For each of 6 crystals that contain aluminium, the table gives Poisson's ratio, formation energy and Debye temperature. The values come from calculations with PBEsol, carried out in SIESTA 5.4.2.

| crystal | structure | Poisson's ratio | formation energy (eV/atom) | elastic Debye temperature (K) |
|---|---|---|---|---|
| TiAl3 | I4/mmm | 0.1713 | -0.410 | 688.3 |
| Li2AlAg | F-43m | 0.2699 | -0.258 | 383.3 |
| Al2Cu | I4/mmm | 0.3814 | -0.094 | 343.9 |
| AlPS4 | I-4 | 0.2327 | -0.637 | 323.6 |
| Al2SbAs | P-6m2 | 0.3228 | -0.118 | 298.9 |
| AlIn3Bi2P2 | R3m | 0.3398 | 0.014 | 185.0 |

Of all entries, AlIn3Bi2P2 has the highest formation energy, 0.014 eV/atom, and AlPS4 the lowest formation energy, -0.637 eV/atom. The table shows a tendency for the formation energy to be higher in crystals whose Poisson's ratio is higher. An exception is Al2Cu: its Poisson's ratio is higher than that of AlIn3Bi2P2 (0.3814 against 0.3398), but its formation energy is lower (-0.094 eV/atom against 0.014 eV/atom).